## Density and maximum zone-centre phonon frequency without LO shift for a set of crystals of space group Amm2 that contain hydrogen

The table below lists the density and maximum zone-centre phonon frequency without LO shift of 10 crystals of space group Amm2 that contain hydrogen, calculated with MACE-MPA-0 in MACE 0.3.16.

```
crystal    density (g/cm³)  max. phonon at Γ, no LO shift (cm⁻¹)
MgCuSn2H6             3.91                               3439.05
TaNiH                13.00                               1021.31
MgFeSn2H6             4.27                               2698.24
ZrTiFe2H2             6.73                               1183.67
YTi2CoH6              4.82                               1492.36
TiFe2SnH2             7.39                               1517.77
HfTiFe2H2             9.27                               1098.25
TiCrH                 5.62                               1589.36
Zr2VCoH6              5.94                               1714.36
TaCrH                12.23                               1399.36
```

Among these crystals, TaNiH has the highest density, at 13.00 g/cm³, and MgCuSn2H6 the lowest, at 3.91 g/cm³. In general, the maximum zone-centre phonon frequency without LO shift tends to be lower where the density is higher, though not in every case. For Zr2VCoH6 (density 5.94 g/cm³, maximum zone-centre phonon frequency without LO shift 1714.36 cm⁻¹) and YTi2CoH6 (density 4.82 g/cm³, maximum zone-centre phonon frequency without LO shift 1492.36 cm⁻¹), the tendency fails: the higher density belongs to Zr2VCoH6, yet its maximum zone-centre phonon frequency without LO shift is higher. Averaged over the 3 crystals that contain tin, the density is 5.19 g/cm³, compared with 8.23 g/cm³ for the rest.